Values of Young's modulus and volume per atom were calculated for 8 crystals of space group P3m1 using PBEsol in GPAW 26.7.0 and are tabulated here.

| crystal | Young's modulus (GPa) | volume per atom (Å³) |
|---|---|---|
| MgZnHgTe3 | 40 | 31.80 |
| VMo2SiC4 | 167 | 11.66 |
| Cd2Hg2SeS3 | 43 | 25.94 |
| AlGeP | 117 | 21.41 |
| Cd2HgTe2S | 39 | 30.89 |
| Zn3CdO4 | 86 | 12.75 |
| AgGaS2 | 74 | 18.47 |
| In2AsP | 75 | 26.66 |

The Young's modulus ranges from 39 GPa for Cd2HgTe2S to 167 GPa for VMo2SiC4. Crystals with a higher Young's modulus tend to have a smaller volume per atom, though not without exception. MgZnHgTe3 is an exception to this: its Young's modulus is higher than that of Cd2HgTe2S (40 GPa against 39 GPa), yet its volume per atom is larger (31.80 Å³ against 30.89 Å³). The 3 crystals that contain mercury have a mean Young's modulus of 41 GPa, against 104 GPa for the others. With Young's modulus values of 74 GPa and 75 GPa, AgGaS2 and In2AsP are close in Young's modulus. Their volume per atom values, 18.47 Å³ and 26.66 Å³, are not.